**Density, band gap and mean nearest-neighbour distance across crystals that contain arsenic, calculated values**

I ran r2SCAN+rVV10 calculations in VASP for 10 crystals that contain arsenic and collected their density, band gap and mean nearest-neighbour distance in the table below. Mean atomic mass is fixed by the formula, so it is not a result of these calculations.

```
crystal                density (g/cm³)  band gap (eV)  mean atomic mass (u)  mean nearest-neighbour distance (Å)
AlGa2As3 (P3m1)                  4.785            1.3                 65.20                               2.4471
PdAs6H12O4 (C2/m)                3.280            1.2                 27.48                               1.4423
GaInAsP (P-4m2)                  5.038            0.9                 72.61                               2.4659
In3AsP2 (P3m1)                   5.057            0.6                 80.22                               2.5613
As4Te3S3 (Cm)                    5.105            0.6                 77.87                               2.5047
SbAsTe2S (R3m)                   5.805            0.6                 96.79                               2.8432
LiCdAs (half-Heusler)            5.257            0.4                 64.76                               2.7113
NaMg2As2 (R-3m)                  3.196            0.0                 44.29                               2.6820
AlIn2Sb2As (P3m1)                5.184            0.0                 95.84                               2.6587
Ga2InSbAs2 (P3m1)                5.498            0.0                 87.64                               2.5390
```

Crystals with a larger band gap tend to have a smaller mean nearest-neighbour distance, though not in every case. I find that SbAsTe2S and Ga2InSbAs2 break the tendency. SbAsTe2S has the larger band gap (0.6 eV to 0.0 eV), while its mean nearest-neighbour distance, 2.8432 Å, is larger than that of Ga2InSbAs2, 2.5390 Å. Averaged over the 3 crystals that contain antimony, the band gap is 0.2 eV, against 0.7 eV for the rest.

These calculations do not show whether all of these crystals can be made. Some of them exist only on paper.